## Computed values of volume per atom, density and formation energy for crystals that contain copper

This entry records calculated volume per atom, density and formation energy for 11 crystals that contain copper. All values were obtained with rMS-RPBEl as implemented in VASP.

```
crystal        structure  volume per atom (Å³)  density (g/cm³)  formation energy (eV/atom)
CaCuAs          P6_3/mmc                 20.49            4.822                     -0.8023
Zr3Al3Cu2Pd        P-62m                 17.01            6.381                     -0.6147
Zr3Al3NiCu2        P-62m                 16.39            6.084                     -0.5578
SrCuAuGe2          I-4m2                 20.16            8.127                     -0.4628
SrCuAgGe2          I-4m2                 20.27            6.624                     -0.3507
In4NiCu           P4/mmm                 20.22            7.960                     -0.0975
InCu2        cubic Laves                 14.74            9.085                     -0.0353
Cu2Sn        cubic Laves                 15.34            8.871                      0.0136
Cu2Ag        cubic Laves                 13.57            9.586                      0.0653
CuAg3         Cu3Au type                 15.88           10.121                      0.0705
CuAg2             I4/mcm                 15.79            9.791                      0.1143
```

A higher density generally goes together with a smaller volume per atom in this table. Comparing In4NiCu with Zr3Al3NiCu2 gives a counterexample. The density is higher for In4NiCu (7.960 g/cm³ against 6.084 g/cm³), while the volume per atom is larger (20.22 Å³ against 16.39 Å³).

The mean atomic mass of In4NiCu is 97 u, whereas that of Zr3Al3NiCu2 is 60 u. This difference accounts for In4NiCu being the denser crystal, even though its volume per atom is larger. Of the crystals in the table, CaCuAs has the largest volume per atom (20.49 Å³) and Cu2Ag the smallest (13.57 Å³).